Band gap, mean nearest-neighbour distance and formation energy in crystals that contain fluorine

The table holds calculated band gap, mean nearest-neighbour distance and formation energy. It covers 19 crystals that contain fluorine. The calculations used LAK in VASP 6.6.1.

| crystal | band gap (eV) | mean nearest-neighbour distance (Å) | formation energy (eV/atom) |
|---|---|---|---|
| LuScF6 (P2/m) | 6.35 | 2.139 | -4.41 |
| ThK2F6 (P-62m) | 7.05 | 2.414 | -4.02 |
| ThCs2F6 (P-62m) | 6.78 | 2.500 | -4.00 |
| Rb2CaMgF6 (Fm-3m) | 7.87 | 2.218 | -3.75 |
| KMgF3 (cubic perovskite) | 8.33 | 2.145 | -3.69 |
| CsMgF3 (cubic perovskite) | 7.98 | 2.272 | -3.55 |
| CsKSiF6 (F-43m) | 7.96 | 2.000 | -3.41 |
| SrBIF4 (F-43m) | 5.29 | 1.955 | -2.99 |
| MgAgF3 (cubic perovskite) | 2.71 | 2.119 | -2.97 |
| CsPbF3 (cubic perovskite) | 3.22 | 2.613 | -2.90 |
| Ba3In2O5F2 (I4/mmm) | 2.53 | 2.369 | -2.89 |
| TiInF4 (P-43m) | 0.00 | 1.991 | -2.87 |
| SrHF (half-Heusler) | 4.88 | 2.527 | -2.50 |
| CaHF (half-Heusler) | 5.24 | 2.361 | -2.50 |
| KHF2 (I4/mcm) | 7.80 | 1.532 | -2.48 |
| BaHF (half-Heusler) | 3.93 | 2.729 | -2.43 |
| Ca2NF (P-3m1) | 1.61 | 2.454 | -2.13 |
| KCdGeO3F (P-6m2) | 1.44 | 1.973 | -1.70 |
| CsS3F (R3m) | 2.14 | 2.465 | -0.71 |

In this table the mean nearest-neighbour distance and the band gap show no clear relation. Of all entries, BaHF has the largest mean nearest-neighbour distance: 2.729 Å. At the other end is KHF2, with 1.532 Å.